### Data on point defects in crystals that contain oxygen: gap between filled and empty levels and maximum shift of a host atom

Each of the 10 point defects in crystals that contain oxygen below appears with its gap between filled and empty levels and maximum shift of a host atom, computed with PBE in Quantum ESPRESSO.

| crystal | crystal structure | defect | gap between filled and empty levels (eV) | max. shift of a host atom (Å) |
|---|---|---|---|---|
| Li2TaNbO6 | R3 | O vacancy (site 2 of 2), cell of 39 atoms | 0.4 | 0.14 |
| MgHfTa2O8 | C2 | Mg-on-Ta antisite (site 1 of 2), cell of 24 atoms | 0.0 | 0.20 |
| LiCuO | Cmme | Li-on-Cu antisite, cell of 24 atoms | 1.3 | 0.20 |
| CdO | zinc blende | O vacancy, cell of 31 atoms | 1.0 | 0.21 |
| Zn2GeSnO6 | R3 | Sn-on-Zn antisite (site 2 of 2), cell of 40 atoms | 0.4 | 0.22 |
| Li16Nb2N8O | R-3 | N vacancy (site 1 of 2), cell of 26 atoms | 0.0 | 0.28 |
| GeO2 | Pa-3 | O vacancy, cell of 23 atoms | 1.0 | 0.31 |
| ZnBeO2 | P3m1 | O vacancy (next to 1 Be), cell of 35 atoms | 2.4 | 0.31 |
| ZrTi2Pb3O9 | Pmm2 | Zr-on-Pb antisite (site 2 of 2), cell of 30 atoms | 0.0 | 0.68 |
| LaAlO3 | I4/mcm | F interstitial, cell of 41 atoms | 1.2 | 1.31 |

In this set of crystals, the maximum shift of a host atom does not follow the gap between filled and empty levels in any clear way.